Computed Poisson's ratio and density for crystals of space group Amm2

Below, 14 crystals of space group Amm2 are listed together with their Poisson's ratio and density. All values were computed in UPET with PET-OMAD-S.

```
crystal,Poisson's ratio,density (g/cm³)
TaNb4VN6,0.2562,9.399
HfTa3Si8,0.3013,8.788
Zr3Ru2WSi3,0.2748,8.683
ZrHfTi2N2,0.2333,7.959
Y2GaSn2Bi,0.3561,7.561
ZnAl4Ag2Pd,0.3812,6.593
Ti3Mo3Si4,0.2515,6.307
NbWO5,0.3489,6.277
CdCu2SnTeSe3,0.3495,5.923
In3BSb2As2,0.3192,5.796
TaNbAl6,0.2121,5.793
HfSi3C4,0.2898,5.508
RbNbS3,0.3053,3.877
Al4As3P,0.2768,3.393
```

The Poisson's ratio shows no systematic dependence on the density for these crystals. For In3BSb2As2 and TaNbAl6, the density is almost the same (5.796 g/cm³ versus 5.793 g/cm³), whereas the Poisson's ratio differs clearly (0.3192 versus 0.2121). The highest Poisson's ratio in the table belongs to ZnAl4Ag2Pd (0.3812), the lowest Poisson's ratio to TaNbAl6 (0.2121).